This table covers 9 crystals of three elements. Its columns hold the minimum optical phonon frequency and elastic constant C12, which we obtain from PBE calculations in VASP.

| crystal | min. optical phonon at Γ (cm⁻¹) | C12 (GPa) |
|---|---|---|
| Hf2TiC3 (I4/mmm) | 133 | 135.86 |
| LiIn2Ru (Heusler) | 140 | 83.25 |
| Ba4TeSe3 (Pm-3m) | 47 | 12.47 |
| Al2AgPd (Heusler) | 99 | 117.92 |
| Sr3Se2S (P-6m2) | 35 | 27.27 |
| Zn3Te2Se (P3m1) | 42 | 30.85 |
| HfTiH4 (R-3m) | 157 | 140.21 |
| Li4FeF7 (F-43m) | 87 | 49.06 |
| Ta2NbN3 (P-62c) | 147 | 207.99 |

The minimum optical phonon frequency ranges from 35 cm⁻¹ for Sr3Se2S to 157 cm⁻¹ for HfTiH4. Where the minimum optical phonon frequency is higher, the elastic constant C12 tends to be higher too. Compare LiIn2Ru and Hf2TiC3. The minimum optical phonon frequency of LiIn2Ru is higher, 140 cm⁻¹ against 133 cm⁻¹, but its elastic constant C12 is lower: 83.25 GPa against 135.86 GPa. On average, the minimum optical phonon frequency is 41 cm⁻¹ for the 3 crystals that contain selenium and 127 cm⁻¹ for the others.